This entry recorded the electron affinity, ionisation energy and band gap of 11 films that contain magnesium. All values were calculated at the PBEsol+D3 level with SIESTA. Structural relaxation had been carried out earlier with a different method, PBEsol.

```
crystal,crystal structure,film,electron affinity (eV),ionisation energy (eV),band gap (eV)
MgZnTe2(11-20),R3m,4.4 Å,2.7,5.65,3.0
Na2MgCl4(100),Pbam,17.2 Å,2.4,6.47,4.1
MgZnCd2S4(010),Cm,10.0 Å,3.8,6.19,2.4
MgZn4S5(100),I-4,17.1 Å,4.2,5.89,1.7
Mg3P2(11-20),P-3m1,10.3 Å,3.4,4.25,0.8
MgZn5O6(10-10),P31m,9.7 Å,4.3,6.06,1.7
MgZnO2(10-10),R-3m,5.2 Å,3.2,3.89,0.7
MgCd3S4(010),P2_1/m,7.6 Å,4.6,5.12,0.6
Mg3ZnS4(11-20),R-3m,9.1 Å,3.6,4.85,1.2
Mg2HgTe2Se(100),Imm2,6.7 Å,3.5,5.38,1.8
MgSiN2(100),Pna2_1,10.6 Å,2.4,4.67,2.3
```

A larger band gap mostly went together with a higher ionisation energy. Not every crystal followed this tendency. MgSiN2(100), with a band gap of 2.3 eV, had a larger band gap than MgZn4S5(100) (1.7 eV), yet its ionisation energy of 4.67 eV was lower than the 5.89 eV of MgZn4S5(100). Of the crystals listed, Na2MgCl4(100) had the largest band gap, 4.1 eV, and MgCd3S4(010) had the smallest band gap, 0.6 eV.